Consider the 14 crystals that contain calcium in the table below, whose volume per atom and band gap have been obtained from rVV10 calculations run in VASP. Unlike the other columns, the mean atomic mass needs no calculation of this kind, since it follows from the formula.

| crystal | structure | mean atomic mass (u) | volume per atom (Å³) | band gap (eV) |
|---|---|---|---|---|
| CaHfBr6 | Pmma | 87.2 | 27.725 | 1.0 |
| BaCaInRuO6 | F-43m | 48.9 | 13.845 | 0.5 |
| SrCaHfAlO6 | F-43m | 42.9 | 12.438 | 0.0 |
| Ca2TiSnO6 | P4mm | 34.3 | 13.653 | 2.0 |
| CaMoGeO6 | P312 | 33.9 | 12.685 | 1.7 |
| Ca2Al2Se5 | P-3m1 | 58.8 | 26.671 | 0.5 |
| BaCaAlRuO6 | F-43m | 40.1 | 12.046 | 0.0 |
| Ca2Hg2SbAs | P4mm | 113.0 | 31.935 | 0.0 |
| SrCaTeS | R3m | 71.8 | 30.078 | 1.4 |
| BaCaGaRuO6 | F-43m | 44.4 | 12.612 | 0.2 |
| Ca2Bi2Te5 | P-3m1 | 126.2 | 36.549 | 0.0 |
| BaCaRuBO6 | F-43m | 38.5 | 10.985 | 0.0 |
| Ca2In2SbAs | P4mm | 84.4 | 30.307 | 0.0 |
| CaSi2 | P4_332 | 32.1 | 21.755 | 0.0 |

The volume per atom is largest for Ca2Bi2Te5, at 36.549 Å³, and smallest for BaCaRuBO6, at 10.985 Å³. As a rule, though not without exceptions, a higher mean atomic mass goes together with a larger volume per atom in this table. A case that runs against it is SrCaHfAlO6, whose mean atomic mass of 42.9 u exceeds the 32.1 u of CaSi2, while its volume per atom of 12.438 Å³ is smaller than the value for CaSi2, 21.755 Å³. Consider BaCaAlRuO6 12.046 Å³, BaCaGaRuO6 12.612 Å³, BaCaInRuO6 13.845 Å³. Here one element moves down its group while the rest stays the same, and the volume per atom grows with every step.

These results say nothing about whether each crystal can be made in practice, and a few of them exist so far only on paper.